Crystals of space group R3m and their calculated effective electron mass and band gap

For 11 crystals of space group R3m, I calculated the effective electron mass and band gap with PBE, using SIESTA. The values are collected below. The crystal structures had been relaxed with PBEsol before these calculations. Note that the mean atomic mass column comes from the chemical formula, not from the calculations.

```
crystal,electron mass (mₑ),band gap (eV),mean atomic mass (u)
Mg3PbS4,0.777,1.6,51.04
Zn2Cd5Se6S,0.086,0.8,85.62
Al6GaP7,0.334,1.5,32.03
Zn3Al2O6,0.298,1.9,31.46
Ca3AsPO8,0.509,4.3,27.24
GaAlSb2,0.039,0.4,85.06
Zn2Ga2CdO6,0.149,0.3,43.51
ScZnAlO4,0.402,3.4,28.76
HfSi6C7,0.975,1.0,30.79
AlGa4Sb5,0.021,0.3,91.47
Y3Sc3InN7,0.307,0.3,43.89
```

Of the crystals listed, 4 contain oxygen. Their mean band gap is 2.5 eV, while the others have a mean of 0.8 eV. On the whole, the band gap runs against the mean atomic mass: where the mean atomic mass is higher, the band gap is usually smaller. Compare Zn2Cd5Se6S with Zn2Ga2CdO6. The mean atomic mass is 85.62 u for Zn2Cd5Se6S and 43.51 u for Zn2Ga2CdO6, so it is higher for Zn2Cd5Se6S, yet the band gap of Zn2Cd5Se6S, 0.8 eV, is larger than the 0.3 eV of Zn2Ga2CdO6.